This table holds calculated band gaps for 12 crystals that contain oxygen. The method was HSE06@PBE, and the program was GPAW. Structures come from an earlier relaxation with LDA. The column of mean atomic mass needs no calculation. The formula fixes it.

```json
[
  {"crystal": "Hf3SnO8 (P3m1)", "mean atomic mass (u)": 65.18, "band gap (eV)": 5.628},
  {"crystal": "SrHfO3 (P4/mbm)", "mean atomic mass (u)": 62.82, "band gap (eV)": 5.571},
  {"crystal": "LuGaO3 (R3c)", "mean atomic mass (u)": 58.54, "band gap (eV)": 5.612},
  {"crystal": "ZrHfW2O10 (P1)", "mean atomic mass (u)": 56.96, "band gap (eV)": 3.880},
  {"crystal": "WSnO5 (Pmn2_1)", "mean atomic mass (u)": 54.65, "band gap (eV)": 2.415},
  {"crystal": "WTeO6 (P4mm)", "mean atomic mass (u)": 50.93, "band gap (eV)": 2.437},
  {"crystal": "GaInO3 (P6_3/mmc)", "mean atomic mass (u)": 46.51, "band gap (eV)": 3.431},
  {"crystal": "ZrO2 (Pca2_1)", "mean atomic mass (u)": 41.07, "band gap (eV)": 5.952},
  {"crystal": "Ga2O3 (Cc)", "mean atomic mass (u)": 37.49, "band gap (eV)": 4.311},
  {"crystal": "Mg4ZnCdO6 (P2/m)", "mean atomic mass (u)": 30.92, "band gap (eV)": 4.319},
  {"crystal": "MgZnO2 (Imma)", "mean atomic mass (u)": 30.42, "band gap (eV)": 3.957},
  {"crystal": "Al2O3 (R-3c)", "mean atomic mass (u)": 20.39, "band gap (eV)": 8.279}
]
```

The band gap is largest for Al2O3 and smallest for WSnO5. The two values are 8.279 eV and 2.415 eV. The band gap and the mean atomic mass show no clear relation in this table. Band gap: 3.880 eV for ZrHfW2O10, 3.957 eV for MgZnO2. Mean atomic mass: 56.96 u and 30.42 u. Close in the first, clearly apart in the second. Group 1: the 3 crystals that contain tungsten, mean band gap 2.911 eV. Group 2: all others, mean band gap 5.229 eV.